### Worked example: maximum atomic spin moment, maximum gap near the Fermi level and distance to the site's neighbours for zinc-doped crystals that contain oxygen

Below are 10 zinc-doped crystals that contain oxygen. Their maximum atomic spin moment, maximum gap near the Fermi level and distance to the site's neighbours were computed at the PBEsol level with the unnamed code.

| crystal | crystal structure | defect | max. spin moment of an atom (μB) | max. gap near the Fermi level (eV) | mean distance to neighbours (Å) |
|---|---|---|---|---|---|
| LiAl10CuO16 | P2/m | Zn-doped, cell of 28 atoms | 0.614 | 2.3 | 1.94 |
| Sr2NbAlO6 | Fm-3m | Zn-doped, cell of 40 atoms | 0.170 | 2.9 | 1.99 |
| LiTaO3 | R3c | Zn-doped, cell of 40 atoms | 0.529 | 3.1 | 2.02 |
| AlGaO3 | R32 | Zn-doped, cell of 40 atoms | 0.120 | 3.6 | 2.05 |
| TaInO4 | P2/c | Zn-doped, cell of 24 atoms | 0.102 | 3.7 | 2.11 |
| ZrO2 | P4_2/nmc | Zn-doped, cell of 24 atoms | 0.224 | 3.8 | 1.98 |
| YAlO3 | R32 | Zn-doped, cell of 40 atoms | 0.082 | 4.1 | 2.19 |
| MgAl2O4 | spinel | Zn-doped, cell of 56 atoms | 0.151 | 4.5 | 2.04 |
| Al3GaO6 | R3 | Zn-doped, cell of 40 atoms | 0.119 | 4.6 | 2.06 |
| LiSiBO4 | I-4 | Zn-doped, cell of 35 atoms | 0.126 | 5.5 | 1.87 |

Look at the column for the maximum atomic spin moment. Its largest entry, 0.614 μB, is that of Zn-doped LiAl10CuO16. Its smallest entry, 0.082 μB, is that of Zn-doped YAlO3. A tendency appears when we sort by the maximum atomic spin moment. As the maximum atomic spin moment becomes larger, the distance to the site's neighbours mostly becomes smaller. An exception to the trend: Zn-doped LiTaO3 has a larger maximum atomic spin moment than Zn-doped LiSiBO4 (0.529 μB against 0.126 μB), but a larger distance to the site's neighbours (2.02 Å against 1.87 Å). Consider only the 3 crystals that contain lithium. Their mean maximum atomic spin moment comes to 0.423 μB. The remaining crystals give a mean of 0.138 μB.